Calculated volume per atom, maximum zone-centre phonon frequency without LO shift and transverse speed of sound of crystals that contain platinum

The values in the table are the volume per atom, maximum zone-centre phonon frequency without LO shift and transverse speed of sound of 8 crystals that contain platinum, each calculated with EAM in LAMMPS 22 Jul 2025.

| crystal | structure | volume per atom (Å³) | max. phonon at Γ, no LO shift (cm⁻¹) | transverse speed of sound (km/s) |
|---|---|---|---|---|
| AlAgPt2Mo12 | P2/m | 16.26 | 331.9 | 3.155 |
| Ag3Pt | P6_3/mmc | 16.07 | 198.8 | 1.771 |
| Cu4AgPt | Cm | 13.03 | 239.4 | 1.550 |
| Co2PdPt | P2_1/m | 13.01 | 260.5 | 2.121 |
| Fe2PdPt | Pmmm | 13.00 | 243.9 | 2.091 |
| CoNi4PdPt2 | Pmmm | 12.17 | 273.3 | 2.079 |
| Co2CuPt | Pmmm | 11.92 | 280.9 | 2.011 |
| Fe7Pt | Im-3m | 11.53 | 327.9 | 2.884 |

The transverse speed of sound ranged from 1.550 km/s for Cu4AgPt to 3.155 km/s for AlAgPt2Mo12. Crystals with a higher transverse speed of sound mostly had a higher maximum zone-centre phonon frequency without LO shift as well. Not every pair followed this tendency. Co2PdPt had the higher transverse speed of sound (2.121 km/s against 2.011 km/s for Co2CuPt), yet its maximum zone-centre phonon frequency without LO shift was lower: 260.5 cm⁻¹ against 280.9 cm⁻¹.